### Crystals of space group P4mm: calculated transverse speed of sound, Poisson's ratio and volume per atom

For 11 crystals of space group P4mm, the transverse speed of sound, Poisson's ratio and volume per atom were calculated with PET-OMat-S, using UPET 0.3.1. The results are given in the following table.

| crystal | transverse speed of sound (km/s) | Poisson's ratio | volume per atom (Å³) |
|---|---|---|---|
| Al3PtRhRu | 3.106 | 0.291 | 13.859 |
| CoNiCuPt | 2.592 | 0.302 | 12.390 |
| VAlCoCu | 3.114 | 0.314 | 12.379 |
| Fe2Co3Ag3 | 2.163 | 0.343 | 13.909 |
| TiTaAlRu | 2.643 | 0.317 | 16.005 |
| MnFeCo3Pd3 | 2.569 | 0.305 | 13.100 |
| MnFeNi9Pd | 3.105 | 0.293 | 11.429 |
| MnFe7CoNi5 | 3.084 | 0.260 | 11.148 |
| MnFe6NiPt2 | 2.351 | 0.330 | 12.270 |
| MnFe3Ni2Pd2 | 2.838 | 0.232 | 12.775 |
| TiTaRhRu | 2.461 | 0.352 | 15.390 |

Crystals with a higher Poisson's ratio generally had a lower transverse speed of sound. An exception to this tendency was VAlCoCu: its Poisson's ratio was higher than that of MnFe3Ni2Pd2 (0.314 against 0.232), yet its transverse speed of sound was higher (3.114 km/s against 2.838 km/s).